**Calculated maximum atomic spin moment and distance to the site's neighbours of point defects in crystals that contain vanadium**

This entry covers 18 point defects in crystals that contain vanadium. Their maximum atomic spin moment and distance to the site's neighbours were calculated with r2SCAN, using VASP 6.6.1.

```
crystal    crystal structure                      defect  max. spin moment of an atom (μB)  mean distance to neighbours (Å)
Nb4VSe8             P6_3/mmc   I-doped, cell of 26 atoms                             2.097                            2.781
Mg2VBr6                P-31m  Zn-doped, cell of 27 atoms                             2.668                            2.632
VCl3                       –               25% Mg, sheet                             1.836                            2.475
VCrSiC                   R3m                      25% Ta                             2.656                            2.150
TiVO3                    R3c  Mn-doped, cell of 40 atoms                             4.356                            2.132
LiVPO5                  Pnma  Mg-doped, cell of 32 atoms                             1.298                            2.073
BiVO4                 I4_1/a  Hf-doped, cell of 24 atoms                             0.876                            2.001
HfVO4                 Pmn2_1  Sb-doped, cell of 24 atoms                             1.420                            1.996
TiVO4                P-42_1m  Ta-doped, cell of 24 atoms                             1.332                            1.979
VO2                   rutile                      25% Cr                             2.700                            1.947
TaVO5                 P4/nmm  Sn-doped, cell of 28 atoms                             0.082                            1.924
V3WO8                   Pmm2                     12.5% N                             1.368                            1.909
Mg2V2O7                  P-1                    7.14% As                             0.892                            1.906
TaNb2VO10               Amm2                      25% Ti                             0.243                            1.896
YVO4                I4_1/amd  Ru-doped, cell of 36 atoms                             0.685                            1.812
Sr3V2O8                 R-3m  Ti-doped, cell of 26 atoms                             0.239                            1.803
LiV2O5                  Pnma  Mo-doped, cell of 32 atoms                             1.413                            1.790
LaVO4               I4_1/amd                     4.17% N                             0.564                            1.780
```

- Of all entries, Mn-doped TiVO3 shows the largest maximum atomic spin moment (4.356 μB). The smallest maximum atomic spin moment belongs to Sn-doped TaVO5 (0.082 μB).
- A larger distance to the site's neighbours usually goes with a larger maximum atomic spin moment here. This is a tendency, not a strict rule.
- Sn-doped TaVO5 has a larger distance to the site's neighbours than Mo-doped LiV2O5, at 1.924 Å against 1.790 Å. Yet its maximum atomic spin moment is smaller, at 0.082 μB against 1.413 μB.
- VO2 with 25% Cr and Sn-doped TaVO5 match closely in distance to the site's neighbours (1.947 Å, 1.924 Å). Their maximum atomic spin moment values of 2.700 μB and 0.082 μB do not.